### Degrees of spin polarisation near the Fermi level of crystals of two elements

None of the values below were measured. The degrees of spin polarisation near the Fermi level of these 7 crystals of two elements were calculated with PBE in GPAW. Structural relaxation was done beforehand, with PBEsol. Mean atomic mass comes straight from the formula rather than from the calculations.

```
crystal         degree of spin polarisation (%)  mean atomic mass (u)
CoCu (R-3m)                               62.85                  61.2
AlNi3 (P-6m2)                             35.60                  50.8
FeCo (P4/nmm)                             22.54                  57.4
Co3Pd (Cmmm)                              75.50                  70.8
CoW5 (Cmmm)                               17.23                 163.0
Mn3Sn (I4/mmm)                            67.69                  70.9
FeCu (P4/mmm)                             29.52                  59.7
```

Whatever connection there may be between mean atomic mass and degree of spin polarisation near the Fermi level, it does not show up in these numbers. Co3Pd tops the list for degree of spin polarisation near the Fermi level with 75.50 %, while CoW5 comes last with 17.23 %.